For this report, the band gaps of 15 crystals of space group P-4m2 were calculated with G0W0@PBE using VASP, and the results are collected in the following table. All calculations were done on structures that had previously been relaxed with PBE. While the other values come from the calculations, the mean atomic mass is fixed by the formula of each crystal.

```
crystal      mean atomic mass (u)  band gap (eV)
ZrHfSe4                      97.6            0.7
Ti2NiPtSi2                   67.6            0.8
Al2GaInSb4                   90.7            0.8
Zr3HfSe8                     90.3            0.8
Al2Ga4Sb3P3                  65.9            0.8
Si3Ge                        39.2            0.9
Si7Ge                        33.7            1.0
Ga2PN                        46.1            1.1
Zr3HfS8                      59.1            1.5
GaAl3As4                     56.3            1.9
AlGa3P4                      45.0            2.1
GeC3                         27.2            2.1
ZrSiO4                       30.6            3.7
GaAlN2                       31.2            4.1
Zr3HfO8                      48.3            5.6
```

The band gap and the mean atomic mass appear to be inversely linked, since a larger band gap generally comes with a lower mean atomic mass in this set. When GaAl3As4 and Si3Ge are compared, the tendency is reversed: GaAl3As4 has the larger band gap, 1.9 eV against 0.9 eV, yet its mean atomic mass is higher, 56.3 u against 39.2 u. The series Zr3HfO8 5.6 eV, Zr3HfS8 1.5 eV, Zr3HfSe8 0.8 eV shows a steady fall in band gap as one element is replaced by the next one down its group. Of all the crystals in the table, Zr3HfO8 has the largest band gap at 5.6 eV, while ZrHfSe4 has the smallest band gap at 0.7 eV.